Here we collect calculated values of the effective hole mass, band gap and mean nearest-neighbour distance for 12 crystals of space group R-3c. Every value comes from PBE calculations run in GPAW.

```
crystal	hole mass (mₑ)	band gap (eV)	mean nearest-neighbour distance (Å)
Y2Se3	0.45	1.978	2.840
Sc2Se3	0.30	1.098	2.693
RhF3	2.81	0.746	2.016
ScBS3	0.57	1.351	1.979
YAlO3	0.95	5.048	1.977
AlInO3	1.72	2.027	1.965
LuBO3	1.34	4.973	1.562
ScBO3	1.72	4.181	1.538
CaCO3	2.67	5.060	1.515
CdCO3	1.75	2.666	1.504
ZnCO3	1.75	3.597	1.465
MgCO3	3.34	5.018	1.462
```

- As a general trend, a crystal with a larger band gap tends to have a smaller mean nearest-neighbour distance.
- One case running against this is YAlO3, whose band gap (5.048 eV) exceeds that of CdCO3 (2.666 eV) while its mean nearest-neighbour distance (1.977 Å) is larger than that of CdCO3 (1.504 Å).
- Of the crystals listed, CaCO3 has the largest band gap (5.060 eV) and RhF3 the smallest (0.746 eV).